For 11 films that contain vanadium, the surface energy, maximum atomic spin moment, density of states near the Fermi level and work function were computed with PBE in VASP 6.6.1. The table shows them.

| crystal | crystal structure | film | surface energy (J/m²) | max. spin moment of an atom (μB) | DOS within 0.2 eV of the Fermi level (states/eV per atom) | work function (eV) |
|---|---|---|---|---|---|---|
| Sr2VO4(001) | I4/mmm | 19.1 Å | 0.6 | 0.83 | 0.361 | 1.892 |
| TaVSe4(100) | Cmmm | 8.7 Å | 0.2 | 1.65 | 0.487 | 5.213 |
| VAu4(110) | I4/m | 4.6 Å | 0.9 | 2.07 | 0.793 | 4.903 |
| VAlCoCu(110) | P4mm | 5.9 Å | 1.8 | 0.00 | 0.915 | 4.581 |
| TiVO4(010) | Cmmm | 13.1 Å | 0.2 | 1.08 | 0.370 | 5.407 |
| VGeO4(010) | Cmmm | 9.7 Å | 0.4 | 1.25 | 0.320 | 5.411 |
| VMnP(100) | P4/nmm | 3.5 Å | 2.2 | 3.26 | 1.155 | 4.332 |
| VTeO(100) | Cmmm | 9.6 Å | 0.2 | 2.02 | 0.632 | 5.032 |
| VPt3(111) | Cu3Au type | 4.5 Å | 1.6 | 0.21 | 1.000 | 5.460 |
| VO2(100) | P4_2/mnm | 13.7 Å | 0.4 | 1.28 | 0.456 | 5.804 |
| VCr2Te4(001) | C2/m | 12.3 Å | 0.8 | 3.49 | 0.540 | 4.758 |

There is a tendency for the density of states near the Fermi level to be higher in crystals whose surface energy is higher. Compare Sr2VO4(001) with VTeO(100): surface energy 0.6 J/m² against 0.2 J/m², density of states near the Fermi level 0.361 states/eV per atom against 0.632 states/eV per atom. The surface energy of Sr2VO4(001) is higher, and still its density of states near the Fermi level is lower. VGeO4(010) is another exception. Its surface energy is higher than that of TaVSe4(100) (0.4 J/m² against 0.2 J/m²), yet its density of states near the Fermi level is lower (0.320 states/eV per atom against 0.487 states/eV per atom). The mean surface energy is 0.4 J/m² for the 5 crystals that contain oxygen and 1.2 J/m² for the remainder.